## Change in volume per atom, substitution energy and distance to the site's neighbours of hafnium-doped crystals from calculation

Listed below are 11 hafnium-doped crystals with their change in volume per atom, substitution energy and distance to the site's neighbours, all calculated with PET-OMAD-S in UPET.

| crystal | crystal structure | defect | change in volume (%) | substitution energy (eV) | mean distance to neighbours (Å) |
|---|---|---|---|---|---|
| LaHg | CsCl type | Hf-doped, cell of 32 atoms | −1.88 | 1.680 | 3.092 |
| YSi2 | P6/mmm | Hf-doped, cell of 36 atoms | −1.41 | 1.308 | 2.983 |
| ZrTe | WC type | Hf-doped, cell of 36 atoms | −0.15 | 0.461 | 2.885 |
| TiSi2 | Fddd | Hf-doped, cell of 36 atoms | 1.32 | 0.406 | 2.720 |
| Sc4Ir7Si6 | Im-3m | Hf-doped, cell of 34 atoms | 0.10 | 0.140 | 2.849 |
| Nb3Sn | Pm-3n | Hf-doped, cell of 32 atoms | 0.57 | −0.084 | 3.079 |
| ZrTa4C5 | R-3m | Hf-doped, cell of 40 atoms | −0.18 | −0.087 | 2.285 |
| Ta2RuW | P4/mmm | Hf-doped, cell of 32 atoms | 0.42 | −0.120 | 2.780 |
| TiNbN2 | Pmm2 | Hf-doped, cell of 32 atoms | 0.71 | −0.214 | 2.215 |
| CaN2 | I4/mmm | Hf-doped, cell of 24 atoms | −1.28 | −0.237 | 2.391 |
| ZrTi3N4 | Pm-3m | Hf-doped, cell of 32 atoms | −0.27 | −0.250 | 2.136 |

- At 1.32 %, the change in volume per atom of Hf-doped TiSi2 is the largest listed. Hf-doped LaHg sits at the other end with −1.88 %.
- Sorted by change in volume per atom, the crystals fall in no recognizable order of distance to the site's neighbours.
- Crystals that contain titanium, 3 in all, reach a mean change in volume per atom of 0.59 %. The remaining ones come to −0.48 %.

Each defect is neutral, and its energy assumes atoms exchanged with the pure elements.